Calculated change in volume per atom, maximum atomic spin moment and distance to the site's neighbours for 8 point defects in crystals that contain palladium. Method PBE, program VASP.

| crystal | crystal structure | defect | change in volume (%) | max. spin moment of an atom (μB) | mean distance to neighbours (Å) |
|---|---|---|---|---|---|
| CdPd5Se | P4/mmm | Co-doped, cell of 28 atoms | -1.4 | 2.265 | 2.7908 |
| PdPt | P4/mmm | 6.25% Fe, −0.75% biaxial strain in the (001) plane | -0.3 | 3.309 | 2.7481 |
| FePd | R-3m | Pt-doped, cell of 32 atoms | 0.8 | 2.965 | 2.7432 |
| Ni3Pd | Cu3Au type | 8.33% Au | 3.9 | 0.753 | 2.6681 |
| Fe4PdPt3 | Cmmm | 16.7% Ni | -2.2 | 2.905 | 2.6463 |
| Ni2Pd | I4/mmm | Zn-doped, cell of 27 atoms | 0.6 | 0.740 | 2.6068 |
| Co2Pd | I4/mmm | 20% Ni | -2.5 | 1.763 | 2.6009 |
| CoPdO2 | R-3m | 25% N | -0.3 | 0.367 | 1.8776 |

Of all entries, PdPt with 6.25% Fe has the largest maximum atomic spin moment and CoPdO2 with 25% N the smallest (3.309 μB and 0.367 μB). In most rows a larger maximum atomic spin moment goes with a larger distance to the site's neighbours. Pt-doped FePd and Co-doped CdPd5Se go against the trend. Maximum atomic spin moment: 2.965 μB and 2.265 μB. Distance to the site's neighbours: 2.7432 Å and 2.7908 Å, so the distance to the site's neighbours of Pt-doped FePd is smaller.